**Point defects in crystals that contain selenium: distance to the site's neighbours and change in volume per atom**

I calculated the distance to the site's neighbours and change in volume per atom of 8 point defects in crystals that contain selenium with PBEsol, running VASP, and set out the values in the table below.

```
crystal     crystal structure                      defect  mean distance to neighbours (Å)  change in volume (%)
Mg3SeS2                  P3m1  Bi-doped, cell of 24 atoms                           2.7868                 3.974
NiPdTe2Se2               P2/m  In-doped, cell of 24 atoms                           2.8222                 3.129
Cd5Se2S3                  R3m                    16.7% Sb                           2.7292                 1.220
InCuSe2                 I-42d                    12.5% Cd                           2.6273                −0.308
Ge2SnTe2Se               P3m1                     12.5% B                           2.9803                −0.545
Cs2SiSe4                 C2/m  Ga-doped, cell of 28 atoms                           2.4132                −0.812
Pb2TeSe                  R-3m  Ag-doped, cell of 28 atoms                           2.9470                −2.494
Cr2Se3                    R-3                      25% Co                           2.4207                −7.628
```

The change in volume per atom ranges from −7.628 % for Cr2Se3 with 25% Co to 3.974 % for Bi-doped Mg3SeS2. I have looked for a pattern linking change in volume per atom and distance to the site's neighbours in these data and found none that is clear.